The extinction coefficient at 193 nm, extinction coefficient at 589 nm and reflectance at 589 nm shown for these 9 crystals that contain silicon are calculated values, obtained with r2SCAN (shifted to the PBE0 gap) in VASP 6.6.1. Unlike the other columns, the mean atomic mass comes straight from the formula rather than from the calculations. A calculation can describe a crystal without showing that it can be made. Some of the crystals here exist only on paper.

```
crystal      structure  extinction coefficient at 193 nm  mean atomic mass (u)  extinction coefficient at 589 nm  reflectance at 589 nm (%)
CuSiBiS            R3m                             2.034                  83.2                              0.27                      32.81
CdCu2SiSe4       I-42m                             1.436                  72.9                              0.03                      23.50
CuSiSbS            R3m                             1.866                  61.4                              0.00                      28.58
CuSiAsS            R3m                             2.160                  49.7                              0.06                      26.89
Ca12SiSn3O4      Im-3m                             1.788                  46.5                              1.20                      32.21
Ca6SiSnO2       P4/mmm                             1.819                  41.9                              1.16                      31.94
CuSiPS             R3m                             2.316                  38.7                              0.00                      25.31
Ca12Si3SnO4      Im-3m                             1.875                  37.4                              1.09                      31.53
Ca3SiO           Pm-3m                             1.897                  32.9                              1.04                      30.38
```

Crystals with a higher extinction coefficient at 589 nm tend to have a higher reflectance at 589 nm as well. The rule does not hold for every pair. Ca6SiSnO2 has a higher extinction coefficient at 589 nm than CuSiBiS (1.16 against 0.27), yet a lower reflectance at 589 nm (31.94 % against 32.81 %).

Splitting the table helps: the 4 entries that contain calcium average 1.12 in extinction coefficient at 589 nm, the remaining ones 0.07. No simple trend in extinction coefficient at 589 nm appears down the group: CuSiPS 0.00, CuSiAsS 0.06, CuSiSbS 0.00, CuSiBiS 0.27.